# Data brief: density, maximum zone-centre phonon frequency without LO shift and minimum optical phonon frequency of crystals that contain boron

Below are density, maximum zone-centre phonon frequency without LO shift and minimum optical phonon frequency of 13 crystals that contain boron. None of the values is measured. They were computed in UPET 0.3.1 with PET-OMat-S. Mean atomic mass is derived from the formula. It is not an output of the calculations.

| crystal | density (g/cm³) | max. phonon at Γ, no LO shift (cm⁻¹) | mean atomic mass (u) | min. optical phonon at Γ (cm⁻¹) |
|---|---|---|---|---|
| Al3Pt3BC (Amm2) | 9.5 | 594.0 | 86.13 | 14 |
| CdCo4PbB4 (Cmmm) | 8.9 | 896.4 | 59.86 | −34 |
| NaAuB2Te4 (I422) | 6.7 | 591.8 | 94.00 | −53 |
| Al2In2BN5 (R3m) | 5.1 | 1093.6 | 36.44 | −130 |
| Y2In3BAs6 (Cm) | 5.1 | 567.1 | 81.88 | −88 |
| Sc2Ga3BN6 (Cm) | 4.8 | 977.5 | 32.83 | −392 |
| B7Sb2As2P3 (R3m) | 4.7 | 770.2 | 40.14 | 66 |
| YSc2BN4 (Pmmm) | 4.6 | 713.8 | 30.71 | −612 |
| CrNiB8 (P2/m) | 4.4 | 856.9 | 19.72 | 192 |
| Al4Ga3BN8 (Pm) | 4.4 | 931.8 | 27.50 | −312 |
| Y2ScBN4 (Pmm2) | 4.3 | 991.4 | 36.20 | −579 |
| BSbP2 (P3m1) | 4.2 | 635.3 | 48.63 | 77 |
| Ga2BP3 (I-4m2) | 3.9 | 637.6 | 40.53 | 97 |

The highest maximum zone-centre phonon frequency without LO shift belongs to Al2In2BN5, at 1093.6 cm⁻¹. The lowest belongs to Y2In3BAs6, at 567.1 cm⁻¹. The trend is negative. A higher maximum zone-centre phonon frequency without LO shift usually comes with a lower mean atomic mass. The trend fails for Al2In2BN5 and CrNiB8. By maximum zone-centre phonon frequency without LO shift, Al2In2BN5 is ahead: 1093.6 cm⁻¹ against 856.9 cm⁻¹. By mean atomic mass, the result is higher for Al2In2BN5: 36.44 u against 19.72 u. The tendency also breaks for CdCo4PbB4 and YSc2BN4. CdCo4PbB4 leads in maximum zone-centre phonon frequency without LO shift with 896.4 cm⁻¹ to 713.8 cm⁻¹. Its mean atomic mass of 59.86 u is nonetheless higher than the 30.71 u found for YSc2BN4. A mean maximum zone-centre phonon frequency without LO shift of 941.6 cm⁻¹ holds for the 5 crystals that contain nitrogen. The remaining ones average 693.7 cm⁻¹.

Negative entries in the table mark imaginary phonon frequencies. Such a frequency shows that the structure is not stable in this form.